# Table of Poisson's ratio, elastic constant C12 and elastic constant C44 for crystals that contain nitrogen

Using the unnamed code with PBEsol, we calculated the Poisson's ratio, elastic constant C12 and elastic constant C44 for 16 crystals that contain nitrogen. The table shows what came out.

```json
[
  {"crystal": "GaAlN2 (P4/mmm)", "Poisson's ratio": 0.203, "C12 (GPa)": 28.2, "C44 (GPa)": 254.43},
  {"crystal": "Nb2WCN2 (P3m1)", "Poisson's ratio": 0.228, "C12 (GPa)": 237.9, "C44 (GPa)": 247.20},
  {"crystal": "Ta3WN4 (P-6m2)", "Poisson's ratio": 0.247, "C12 (GPa)": 211.1, "C44 (GPa)": 201.34},
  {"crystal": "YSc4N5 (R-3m)", "Poisson's ratio": 0.197, "C12 (GPa)": 101.3, "C44 (GPa)": 152.76},
  {"crystal": "Ti2N (rutile)", "Poisson's ratio": 0.258, "C12 (GPa)": 207.1, "C44 (GPa)": 149.26},
  {"crystal": "Ti3VAl2N2 (P3m1)", "Poisson's ratio": 0.199, "C12 (GPa)": 76.5, "C44 (GPa)": 139.84},
  {"crystal": "Ti2MoCN2 (I4mm)", "Poisson's ratio": 0.275, "C12 (GPa)": 302.7, "C44 (GPa)": 135.03},
  {"crystal": "Zr3HfN4 (Pm-3m)", "Poisson's ratio": 0.250, "C12 (GPa)": 105.4, "C44 (GPa)": 122.22},
  {"crystal": "HfNbMo2N4 (P3m1)", "Poisson's ratio": 0.306, "C12 (GPa)": 226.7, "C44 (GPa)": 114.09},
  {"crystal": "Hf2InN (P6_3/mmc)", "Poisson's ratio": 0.245, "C12 (GPa)": 80.7, "C44 (GPa)": 103.00},
  {"crystal": "Ga3InN4 (P3m1)", "Poisson's ratio": 0.283, "C12 (GPa)": 113.5, "C44 (GPa)": 70.70},
  {"crystal": "LaN (rock salt)", "Poisson's ratio": 0.274, "C12 (GPa)": 84.1, "C44 (GPa)": 69.57},
  {"crystal": "CaPdBN (P4/nmm)", "Poisson's ratio": 0.271, "C12 (GPa)": 93.4, "C44 (GPa)": 62.30},
  {"crystal": "Zr2TiN (P6_3/mmc)", "Poisson's ratio": 0.287, "C12 (GPa)": 112.7, "C44 (GPa)": 56.96},
  {"crystal": "Zr2AsN (P4/mmm)", "Poisson's ratio": 0.270, "C12 (GPa)": 157.9, "C44 (GPa)": 55.37},
  {"crystal": "Mg3ZnC4N8 (R-3m)", "Poisson's ratio": 0.382, "C12 (GPa)": 51.6, "C44 (GPa)": 4.68}
]
```

Of the crystals in the table, GaAlN2 has the highest elastic constant C44, at 254.43 GPa, and Mg3ZnC4N8 has the lowest elastic constant C44, at 4.68 GPa. As a rule of thumb for this table, the elastic constant C44 is lower in crystals whose Poisson's ratio is higher. HfNbMo2N4 and Zr2AsN go against this. Although HfNbMo2N4 has the higher Poisson's ratio of the two, 0.306 against 0.270, its elastic constant C44 is higher, 114.09 GPa against 55.37 GPa.